Surface energy, mean nearest-neighbour distance and band gap of films with (010) faces that contain aluminium

This table covers 15 films with (010) faces that contain aluminium and gives surface energy, mean nearest-neighbour distance and band gap for each. The values come from PBE calculations run in GPAW.

| crystal | crystal structure | film | surface energy (J/m²) | mean nearest-neighbour distance (Å) | band gap (eV) |
|---|---|---|---|---|---|
| TiNbAl4(010) | Amm2 | 7.8 Å | 1.916 | 2.72 | 0.0 |
| TiAlAs(010) | Fdd2 | 6.7 Å | 1.495 | 2.62 | 0.0 |
| YAl3N4(010) | Cm | 8.2 Å | 1.186 | 1.90 | 1.9 |
| LaCeAl2Si2(010) | Imm2 | 4.3 Å | 1.171 | 2.65 | 0.0 |
| Al7Cu(010) | Cmmm | 17.3 Å | 0.977 | 2.71 | 0.0 |
| Al2GaAsP2(010) | Imm2 | 11.7 Å | 0.913 | 2.39 | 1.1 |
| KLaAl8(010) | C2/m | 8.9 Å | 0.797 | 2.81 | 0.0 |
| Al3Ga(010) | C2/m | 5.8 Å | 0.786 | 2.82 | 0.0 |
| Al4SbAsP2(010) | Cm | 10.1 Å | 0.648 | 2.41 | 0.7 |
| AlGa4As5(010) | Cm | 6.1 Å | 0.632 | 2.48 | 0.4 |
| AlGa5As6(010) | Cm | 18.3 Å | 0.572 | 2.48 | 0.8 |
| Ba2AlAs(010) | Amm2 | 5.1 Å | 0.570 | 2.95 | 0.0 |
| Ga3AlAs4(010) | Cm | 8.1 Å | 0.512 | 2.46 | 1.4 |
| AlGa2Sb2As(010) | Imm2 | 4.3 Å | 0.408 | 2.55 | 1.1 |
| AlGaSe3(010) | Cc | 13.7 Å | 0.343 | 2.39 | 1.5 |

The mean nearest-neighbour distance of Ba2AlAs(010) is the largest here, at 2.95 Å. That of YAl3N4(010) is the smallest, at 1.90 Å. Sort the rows by mean nearest-neighbour distance, and the band gap mostly falls. Exceptions exist. Take AlGa2Sb2As(010): its mean nearest-neighbour distance, 2.55 Å, is larger than that of Al4SbAsP2(010), 2.41 Å. Yet its band gap, 1.1 eV, is larger than that of Al4SbAsP2(010), 0.7 eV. Compare Al4SbAsP2(010) (mean nearest-neighbour distance 2.41 Å, band gap 0.7 eV) with AlGaSe3(010) (mean nearest-neighbour distance 2.39 Å, band gap 1.5 eV). The mean nearest-neighbour distance is nearly equal, the band gap is not.